Below are the band gap, volume per atom, density and Poisson's ratio of 15 crystals of three elements. None of these numbers are measured. They come from GFN1-xTB calculations done in tblite.

```
crystal   structure  band gap (eV)  volume per atom (Å³)  density (g/cm³)  Poisson's ratio
Ag4Br3Cl      Pm-3m           1.65                  24.4              6.0            0.417
Ag4BrCl3      Pm-3m           1.64                  22.6              5.7            0.430
HfW3Se8          P1           0.00                  20.3              9.3            0.260
ZrWS4            Pc           0.00                  19.3              5.8            0.298
TaMo3S8       P-6m2           0.00                  17.6              5.7            0.312
VW3S8          Pmm2           0.00                  16.5              7.2            0.277
B4SbP3        P-43m           1.57                  13.1              4.1            0.193
HfSi3C4        Amm2           1.24                  12.5              5.2            0.304
B5As2P3         R3m           1.74                  12.4              4.0            0.174
B3AsP2       Cmc2_1           2.34                  12.3              3.8            0.169
B4AsP3           Cm           2.29                  12.3              3.6            0.169
TiSi3C4        Amm2           0.96                  11.3              3.3            0.277
B5As2N3        Imm2           1.36                   8.6              4.8            0.184
B4PN3         P-43m           4.79                   7.4              3.3            0.177
AlB4N5          R3m           1.05                   6.9              3.4            0.209
```

If you compare volumes per atom and Poisson's ratios, the crystals with the larger volumes per atom mostly also have the higher Poisson's ratios. B3AsP2 and AlB4N5 are a case where the trend breaks. Although B3AsP2 has the larger volume per atom, at 12.3 Å³ versus 6.9 Å³, its Poisson's ratio is lower, at 0.169 versus 0.209. HfSi3C4 and B4AsP3 have nearly the same volume per atom (12.5 Å³ and 12.3 Å³), but their Poisson's ratios differ clearly, at 0.304 and 0.169. The 7 crystals that contain boron have a mean Poisson's ratio of 0.182, while the rest average 0.322.